# Table of band gap and formation energy for crystals that contain hydrogen

Below you will find 11 crystals that contain hydrogen, each with its band gap and formation energy as calculated in VASP with PBEsol.

```
crystal    structure  band gap (eV)  formation energy (eV/atom)
LaGaTe2H2       Pmm2          0.000                       -0.38
AlBiH6         Fm-3m          0.000                        0.29
K4HF3          Pm-3m          4.083                       -2.09
Li4BiH4         I4/m          0.000                       -0.19
NaAgPtH4       I-4m2          0.000                       -0.13
BaCaH4        Pmn2_1          2.123                       -0.53
NaHS          Pmc2_1          3.034                       -0.70
PbHCl       P6_3/mmc          0.000                       -0.39
Li2H2SO5        P2_1          5.822                       -1.75
YH2F          P4/mmm          2.302                       -1.50
Cs4NiPtH4     P4/mmm          0.347                       -0.15
```

On the whole, the band gap goes down as the formation energy goes up: where the formation energy is higher, the band gap is mostly smaller. Compare Cs4NiPtH4 with PbHCl: the formation energy is -0.15 eV/atom for Cs4NiPtH4 and -0.39 eV/atom for PbHCl, so Cs4NiPtH4 has the higher formation energy. Even so, its band gap of 0.347 eV is larger than the 0.000 eV of PbHCl.